# Values of defect formation energy and gap between filled and empty levels for point defects in crystals that contain tellurium

The defect formation energy and gap between filled and empty levels shown here for 11 point defects in crystals that contain tellurium come from PBE calculations run in Quantum ESPRESSO.

\begin{tabular}{lrrrr}
\hline
crystal & crystal structure & defect & defect formation energy (eV) & gap between filled and empty levels (eV) \\
\hline
Li2ZrTeO6 & R3 & Zr vacancy, cell of 39 atoms & 15.6 & 0.000 \\
CaTe & rock salt & Ca vacancy, cell of 31 atoms & 1.9 & 0.000 \\
HgCdTe2 & P-4m2 & Te-on-Hg antisite, cell of 32 atoms & 1.4 & 0.173 \\
Sc4Te3Se3 & – & Se vacancy (6-fold site), sheet, cell of 19 atoms & 3.9 & 0.265 \\
GeSb2Te4 & – & Te vacancy (next to 3 Ge and 3 Sb), sheet, cell of 27 atoms & 1.5 & 0.298 \\
ZnCd2HgTe4 & I-4 & Te-on-Hg antisite, cell of 40 atoms & 1.5 & 0.343 \\
CdPb5Te6 & C2/m & Te-on-Pb antisite (site 2 of 3), cell of 24 atoms & 1.3 & 0.589 \\
ZnTe & I-4m2 & Zn-on-Te antisite, −1\% biaxial strain in the (001) plane, cell of 32 atoms & 3.9 & 0.719 \\
TeSe5 & P1 & Se interstitial, cell of 31 atoms & 0.7 & 0.787 \\
MgZnCdTe3 & P3m1 & Te vacancy (next to 1 Cd and 3 Zn), cell of 23 atoms & 2.5 & 1.125 \\
Mg3MnTe4 & P-4m2 & Te vacancy (next to 4 Mg), cell of 31 atoms & 3.6 & 1.183 \\
\hline
\end{tabular}

Sorting by defect formation energy doesn't bring the gap between filled and empty levels into any clear order here. All defects here are neutral. Their energies refer to atoms exchanged with the pure elements.